Here we have 10 sheets that contain selenium, and for each one the table lists the band gap, mean nearest-neighbour distance and work function, which we calculated with PBE+D3(BJ) in the unnamed plane-wave code.

| crystal | form | band gap (eV) | mean nearest-neighbour distance (Å) | work function (eV) |
|---|---|---|---|---|
| PtSe2 | 4 layers | 0.0 | 2.522 | 4.74 |
| NbSnSe2S2 | single layer | 0.0 | 2.526 | 5.37 |
| TaSnSe4 | 2 layers | 0.0 | 2.610 | 5.29 |
| ReWSe4 | single layer | 0.0 | 2.520 | 4.29 |
| ZrSnSe4 | 2 layers | 0.0 | 2.693 | 5.85 |
| NbSe2 | 3 layers | 0.0 | 2.597 | 5.55 |
| ZrHfTe2Se2 | 4 layers | 0.0 | 2.741 | 4.94 |
| NbMoSe4 | single layer | 0.0 | 2.553 | 5.44 |
| VSe2 | single layer | 0.0 | 2.476 | 4.95 |
| GeSeS | 5 layers | 0.0 | 2.473 | 5.67 |

The mean nearest-neighbour distance spans from 2.473 Å for GeSeS up to 2.741 Å for ZrHfTe2Se2. If you try to match mean nearest-neighbour distance against work function, nothing systematic comes out here. Compare NbSnSe2S2 and ReWSe4. Their mean nearest-neighbour distance is nearly the same, 2.526 Å and 2.520 Å, but their work function differs clearly, 5.37 eV against 4.29 eV.